Table of volume per atom and band gap for crystals of three elements

For 9 crystals of three elements, volume per atom and band gap were calculated with PBEsol+D3 in GPAW 26.7.0 and are tabulated below.

```
crystal,structure,volume per atom (Å³),band gap (eV)
CuSbI4,P2/m,32.9,0.467
Cd2AsI,R3m,31.2,0.000
GaIn2P3,Imm2,23.2,0.902
Al2GaAs3,P3m1,22.6,1.166
Ga4SeS3,P3m1,21.7,1.218
Al3AsP2,Cm,21.0,1.614
BaSnO3,cubic perovskite,13.9,0.956
Ga3BN4,P-43m,10.0,2.375
GaB3N4,P-43m,7.2,3.585
```

Of all entries, GaB3N4 has the largest band gap, at 3.585 eV, and Cd2AsI the smallest, at 0.000 eV. Broadly, a crystal with a larger band gap has a smaller volume per atom. One case against the tendency is Ga4SeS3 versus BaSnO3: band gap 1.218 eV against 0.956 eV, but volume per atom 21.7 Å³ against 13.9 Å³, so the volume per atom of Ga4SeS3 is larger.